A table of minimum direct gap, ionisation energy and electron affinity for films that contain strontium

The table lists the minimum direct gap, ionisation energy and electron affinity of 9 films that contain strontium. All values were calculated with HSE06 in the unnamed code. Before these calculations, all structures had been relaxed with PBEsol.

| crystal | crystal structure | film | minimum direct gap (eV) | ionisation energy (eV) | electron affinity (eV) |
|---|---|---|---|---|---|
| Sr2ZrHfO6(100) | I4/m | 5.7 Å | 5.1 | 6.217 | 1.289 |
| SrCaTi2O6(100) | I-42m | 10.8 Å | 4.2 | 7.285 | 3.126 |
| SrO2(100) | – | 10 Å, O at the surface | 4.0 | 5.106 | 1.109 |
| Sr2SeO3(100) | – | 10 Å, Se at the surface | 2.7 | 5.729 | 3.074 |
| Sr10H2N5F3(001) | – | 13 Å, H at the surface | 1.9 | 3.011 | 1.075 |
| BaSrBiCl(110) | P4/mmm | 9.9 Å | 0.9 | 3.462 | 2.544 |
| Sr2ZnAsP(100) | Cmc2_1 | 6.3 Å | 0.8 | 3.829 | 3.070 |
| Sr2Ca2Bi2O(100) | Imm2 | 9.6 Å | 0.6 | 3.163 | 2.555 |
| Sr3P2(10-10) | P-3m1 | 13.2 Å | 0.4 | 3.657 | 3.291 |

The minimum direct gap largely follows the ionisation energy. Crystals with a higher ionisation energy mostly show a larger minimum direct gap. Sr3P2(10-10) and Sr10H2N5F3(001) go against this trend. The ionisation energy of Sr3P2(10-10) is higher (3.657 eV against 3.011 eV). Yet its minimum direct gap is smaller: 0.4 eV against 1.9 eV. The minimum direct gap ranges from 0.4 eV for Sr3P2(10-10) to 5.1 eV for Sr2ZrHfO6(100). The mean minimum direct gap is 3.3 eV among the 5 crystals that contain oxygen and 1.0 eV among the remaining ones.